Crystals of space group Cm that contain selenium, calculated formation energy and band gap

Using SIESTA 5.4.2 with PBEsol, we computed the formation energy and band gap of 10 crystals of space group Cm that contain selenium. The table gives the values.

```
crystal	formation energy (eV/atom)	band gap (eV)
Ge2Sb2Te4Se	-0.091	0.0
Zn2Cd2HgSe4S	-0.519	0.5
Mn2CuBiSe4	-0.189	0.4
Cd12Te2Se9S	-0.527	0.6
In2Sb2Te5Se	-0.213	0.0
ZnCd3Se4	-0.547	0.8
Sb2As2Te5Se	-0.075	0.1
ZnCdSe2	-0.556	1.0
Ge2Sn2Te3Se	-0.242	0.4
Zn2Cd2HgSeS4	-0.576	0.9
```

For the 3 crystals that contain antimony, the mean band gap came to 0.0 eV, compared with 0.7 eV for the others. The band gap and the formation energy mostly moved in opposite directions: where the band gap was larger, the formation energy was usually lower. Comparing Sb2As2Te5Se with In2Sb2Te5Se gave an exception. Sb2As2Te5Se had a larger band gap, 0.1 eV against 0.0 eV, and still a formation energy that was higher, -0.075 eV/atom against -0.213 eV/atom. Band gaps calculated with PBEsol are usually smaller than measured ones.